Calculated mean nearest-neighbour distance, band gap and lattice parameter c of crystals of space group I4mm that contain lead

We calculated the mean nearest-neighbour distance, band gap and lattice parameter c for 12 crystals of space group I4mm that contain lead and collected the results in the table below. The method was PBEsol, and the program was GPAW.

| crystal | mean nearest-neighbour distance (Å) | band gap (eV) | c (Å) |
|---|---|---|---|
| LaRhPb3 | 2.7943 | 0.000 | 11.136 |
| ZrHfPb2O6 | 2.1319 | 2.111 | 8.436 |
| BaZr2PbO6 | 2.1747 | 3.269 | 8.409 |
| ZrSnPb2O6 | 2.1339 | 2.264 | 8.285 |
| HfSnPb2O6 | 2.1366 | 2.308 | 8.268 |
| BaSn2PbO6 | 2.1755 | 0.989 | 8.226 |
| HfTiPb2O6 | 2.0590 | 2.186 | 8.212 |
| BaTi2PbO6 | 2.0421 | 1.908 | 8.201 |
| HfNbPb2O6 | 2.1327 | 0.000 | 8.163 |
| TiSnPb2O6 | 2.0730 | 2.399 | 8.083 |
| HfRuPb2O6 | 2.1056 | 0.000 | 8.045 |
| SrTi2PbO6 | 2.0367 | 1.915 | 7.975 |

When we sorted the crystals by mean nearest-neighbour distance, the lattice parameter c mostly rose along with it: where the mean nearest-neighbour distance was larger, the lattice parameter c was usually larger too. The trend did not hold for every pair. BaSn2PbO6 had the larger mean nearest-neighbour distance (2.1755 Å against 2.1319 Å), yet its lattice parameter c (8.226 Å) was smaller than that of ZrHfPb2O6 (8.436 Å).

A calculation of this kind could not tell us whether all of these crystals can be made. Several of them exist only on paper.